### Crystals that contain molybdenum and their volume per atom and density

The table below lists the volume per atom and density of 8 crystals that contain molybdenum, all calculated with PBE in the unnamed plane-wave code.

| crystal | volume per atom (Å³) | density (g/cm³) |
|---|---|---|
| Na3CoMo (Pm-3m) | 39.9 | 1.9 |
| TiMoSe4 (P-43m) | 27.8 | 4.6 |
| TiMoSe4 (P-6m2) | 23.4 | 5.4 |
| NaMo (P4/mmm) | 18.9 | 5.2 |
| Ti4Mo (R-3m) | 16.8 | 5.7 |
| MoGe (NiAs type) | 16.1 | 8.7 |
| Ru3Mo2 (P-6m2) | 14.6 | 11.3 |
| NaLaMnMoO6 (P-1) | 12.2 | 5.6 |

There is an inverse tendency here: a larger volume per atom usually comes with a lower density. MoGe does not fit this tendency: its volume per atom is larger than that of NaLaMnMoO6 (16.1 Å³ against 12.2 Å³), yet its density is higher (8.7 g/cm³ against 5.6 g/cm³). The density of MoGe exceeds that of NaLaMnMoO6 even though its atoms take up more room. This is explained entirely by the mean atomic mass, which is 84.29 u for MoGe and 40.88 u for NaLaMnMoO6, since density is that mass over the volume per atom. No crystal in the table exceeds Ru3Mo2 in density, which reaches 11.3 g/cm³ there, and none falls below Na3CoMo, at 1.9 g/cm³.